Listed below are 15 crystals that contain sulfur with their formation energy and Poisson's ratio, calculated in SevenNet at the SevenNet-l3i5+D3(BJ) level.

| crystal | formation energy (eV/atom) | Poisson's ratio |
|---|---|---|
| Hf4SeS7 (P3m1) | −1.658 | 0.25 |
| PtSnS4 (P2/m) | −0.487 | 0.26 |
| Sn4SeS7 (Pm) | −0.514 | 0.27 |
| Sr4SeS3 (Pm-3m) | −2.252 | 0.27 |
| Sn2Se3S (Cm) | −0.410 | 0.27 |
| LiBiSCl2 (Cmcm) | −1.227 | 0.28 |
| Zr3HfS8 (R-3m) | −1.639 | 0.28 |
| Pt2SnS6 (P-31m) | −0.467 | 0.29 |
| InBi2SbTe4S2 (Pm) | −0.332 | 0.30 |
| Si2Sb2Te3S3 (P1) | −0.289 | 0.31 |
| Mg4Al6SO12 (I-43m) | −2.855 | 0.32 |
| TiPtSe2S2 (Pm) | −0.829 | 0.33 |
| Bi4Te4SO (P2/m) | −0.389 | 0.34 |
| Hg3Sb2S2Cl8 (C2/m) | −0.768 | 0.34 |
| Mg2CdHg2S5 (I-4m2) | −0.810 | 0.39 |

Mg2CdHg2S5 shows the highest Poisson's ratio in the table, 0.39. The lowest Poisson's ratio, 0.25, belongs to Hf4SeS7. The formation energy and the Poisson's ratio appear unrelated in these data. For the 4 crystals that contain tin, the mean Poisson's ratio is 0.27. The remaining entries average 0.31.